Using VASP with PBE, we obtained the maximum zone-centre phonon frequency without LO shift, density of states near the Fermi level and minimum optical phonon frequency of 10 crystals that contain zinc, listed below.

| crystal | structure | max. phonon at Γ, no LO shift (cm⁻¹) | DOS within 0.2 eV of the Fermi level (states/eV per atom) | min. optical phonon at Γ (cm⁻¹) |
|---|---|---|---|---|
| Zn2RhRu | Heusler | 224.21 | 1.321 | 134.65 |
| ZnInNiAs | P3m1 | 226.90 | 0.437 | 101.75 |
| HfZnSb | half-Heusler | 124.14 | 1.295 | 81.50 |
| ZnSnSe2 | P4/mmm | 125.74 | 0.483 | −122.58 |
| Zn2Pt | antifluorite | 159.10 | 0.290 | 157.75 |
| Zn2CdNi | P4/mmm | 199.71 | 0.383 | 57.10 |
| ZnCuO2 | P-6m2 | 426.90 | 0.530 | 138.83 |
| LuZnAlPd | F-43m | 202.73 | 0.411 | 93.54 |
| ZnRhIrGe | F-43m | 203.67 | 0.454 | 142.43 |
| SrZn2Si2 | Imm2 | 319.82 | 0.247 | 54.70 |

The density of states near the Fermi level does not follow the minimum optical phonon frequency in any obvious way here. Among these crystals, Zn2RhRu has the highest density of states near the Fermi level (1.321 states/eV per atom) and SrZn2Si2 the lowest (0.247 states/eV per atom).

Following common practice, imaginary phonon frequencies appear as negative numbers in the table. Their presence means the structure, as given, is not stable. Whether each of these crystals can actually be made is not settled by such calculations, and some are known only on paper.